**Results for crystals that contain tungsten: longitudinal speed of sound and density**

For this report I calculated the longitudinal speed of sound and density of 15 crystals that contain tungsten with PET-MAD-S 1.6, using UPET 0.3.1, and the results are collected in the table.

\begin{tabular}{lrr}
\hline
crystal & longitudinal speed of sound (km/s) & density (g/cm³) \\
\hline
WMoO6 (P4/mmm) & 8.1 & 5.7 \\
TiW2MoGe8 (Pm) & 5.4 & 9.6 \\
ZnCdW2O8 (P2) & 4.8 & 7.9 \\
WMoP3N (Cm) & 6.3 & 7.9 \\
TiWCN (P3m1) & 7.1 & 10.4 \\
Nb3Al2W3 (Pmm2) & 5.3 & 11.3 \\
TaW (Imma) & 3.9 & 17.9 \\
Ti3W2Si3 (P6\_3/mcm) & 6.3 & 8.2 \\
AlWC2 (P3m1) & 5.3 & 7.8 \\
CrW2O9 (Cmmm) & 7.6 & 5.5 \\
TiW2MoSi5 (Cm) & 6.5 & 8.7 \\
TaNbW2S5O3 (Cm) & 5.9 & 7.4 \\
TiWO4 (Cmmm) & 6.9 & 7.6 \\
WMo6 (C2/m) & 5.3 & 11.4 \\
Ta2NbW5 (I4/mmm) & 4.2 & 17.1 \\
\hline
\end{tabular}

The longitudinal speed of sound ranges from 3.9 km/s for TaW to 8.1 km/s for WMoO6. The longitudinal speed of sound and the density mostly move in opposite directions: when the longitudinal speed of sound is higher, the density is usually lower. I noticed at least one case that does not fit. With 7.1 km/s, the longitudinal speed of sound of TiWCN is higher than the 5.3 km/s of AlWC2, but the density of TiWCN is higher, at 10.4 g/cm³ against 7.8 g/cm³. I split the table into the 3 crystals that contain tantalum and the rest. The first group has a mean longitudinal speed of sound of 4.7 km/s, the second one of 6.2 km/s.